Calculated values of the densities of states near the Fermi level are presented for 7 crystals that contain gold. The calculations were carried out with GPAW 26.7.0 at the PBEsol+D3(BJ) level. The geometries used here were obtained from earlier relaxations with PBEsol. Unlike the other columns, the mean atomic mass is determined by the formula and not by calculation.

```
crystal             DOS within 0.2 eV of the Fermi level (states/eV per atom)  mean atomic mass (u)
AuBiTe2 (P3m1)                                                           0.29                165.29
GaAuO2 (P6_3/mmc)                                                        0.10                 74.67
Cd2Au3 (C2/m)                                                            0.27                163.15
CuAu3Sn4 (C2/m)                                                          0.32                141.16
Cs2AgAuCl6 (Fm-3m)                                                       0.23                 78.34
GaAu5 (R32)                                                              0.30                175.76
CuAuTe (Cmcm)                                                            0.22                129.37
```

The density of states near the Fermi level is highest for CuAu3Sn4, at 0.32 states/eV per atom, and lowest for GaAuO2, at 0.10 states/eV per atom. In broad terms, the mean atomic mass tends to be higher where the density of states near the Fermi level is higher. Comparing CuAu3Sn4 with AuBiTe2 illustrates a departure from the trend. With a density of states near the Fermi level of 0.32 states/eV per atom against 0.29 states/eV per atom, CuAu3Sn4 might be expected to follow the pattern, yet its mean atomic mass of 141.16 u is lower than the 165.29 u found for AuBiTe2.